## Calculated c/a ratio and shortest interatomic distance for a set of crystals of two elements

The table lists c/a ratio and shortest interatomic distance for 9 crystals of two elements, calculated at the PBEsol level with the unnamed code.

```json
[
  {"crystal": "CdSe (wurtzite)", "c/a": 1.63, "shortest distance (Å)": 2.63},
  {"crystal": "WN (P-6m2)", "c/a": 1.01, "shortest distance (Å)": 2.18},
  {"crystal": "ZrB2 (P6/mmm)", "c/a": 1.11, "shortest distance (Å)": 1.82},
  {"crystal": "AlB2 (P6/mmm)", "c/a": 1.09, "shortest distance (Å)": 1.73},
  {"crystal": "VO2 (rutile)", "c/a": 0.62, "shortest distance (Å)": 1.90},
  {"crystal": "MgF2 (rutile)", "c/a": 0.66, "shortest distance (Å)": 1.99},
  {"crystal": "GaS (P6_3/mmc)", "c/a": 4.26, "shortest distance (Å)": 2.31},
  {"crystal": "Gd2O3 (P-3m1)", "c/a": 1.58, "shortest distance (Å)": 2.23},
  {"crystal": "ZnS (R3m)", "c/a": 7.37, "shortest distance (Å)": 2.32}
]
```

The c/a ratio ranges from 0.62 for VO2 to 7.37 for ZnS. A larger c/a ratio tends to go with a larger shortest interatomic distance. One departure: ZrB2 exceeds WN in c/a ratio (1.11 against 1.01), while its shortest interatomic distance of 1.82 Å is smaller than the 2.18 Å of WN.